**Crystals that contain nitrogen: calculated minimum direct gap, density and volume per atom**

Using Quantum ESPRESSO with LDA, I obtained minimum direct gap, density and volume per atom for 14 crystals that contain nitrogen. These are listed in the table. Unlike the other values, the mean atomic mass follows from the formula alone.

| crystal | structure | mean atomic mass (u) | minimum direct gap (eV) | density (g/cm³) | volume per atom (Å³) |
|---|---|---|---|---|---|
| Sc2AlN3 | Cmcm | 26.49 | 0.452 | 4.363 | 10.079 |
| ZrBN2Cl | I-4m2 | 33.10 | 2.865 | 4.157 | 13.223 |
| Al2InN3 | P3m1 | 35.13 | 1.277 | 4.957 | 11.770 |
| Sc3AlIn2N6 | C2/m | 39.63 | 0.852 | 6.030 | 10.912 |
| Sc3In2N5 | Immm | 43.45 | 0.981 | 6.321 | 11.416 |
| LiSi2N3 | Cmc2_1 | 17.52 | 5.556 | 3.067 | 9.488 |
| PNO | I2_12_12_1 | 20.33 | 5.518 | 2.757 | 12.244 |
| Si3N4 | I-43d | 20.04 | 4.184 | 3.529 | 9.431 |
| AlBN2 | P3m1 | 16.45 | 5.459 | 3.424 | 7.979 |
| YScAl2N4 | Pmm2 | 30.48 | 0.814 | 4.855 | 10.426 |
| Sc2AlInN4 | R-3m | 35.97 | 1.993 | 5.675 | 10.524 |
| B3AsPN | P3m1 | 25.39 | 0.391 | 4.138 | 10.189 |
| Si3N4 | P31c | 20.04 | 4.633 | 3.221 | 10.330 |
| Al3BN4 | P3m1 | 18.47 | 4.610 | 3.339 | 9.187 |

The largest minimum direct gap in the table belongs to LiSi2N3 (5.556 eV), the smallest to B3AsPN (0.391 eV). The minimum direct gap and the density tend to move in opposite directions: a larger minimum direct gap usually comes with a lower density. This does not hold for Sc2AlInN4 and B3AsPN. Although Sc2AlInN4 has the larger minimum direct gap (1.993 eV against 0.391 eV), its density of 5.675 g/cm³ is higher than that of B3AsPN, 4.138 g/cm³. Comparing Sc3In2N5 with Sc2AlN3 gives another exception. Sc3In2N5 has the larger minimum direct gap, 0.981 eV compared with 0.452 eV. Its density, however, is higher, with 6.321 g/cm³ for Sc3In2N5 and 4.363 g/cm³ for Sc2AlN3. The mean minimum direct gap is 1.018 eV for the 5 crystals that contain scandium and 3.833 eV for those that do not.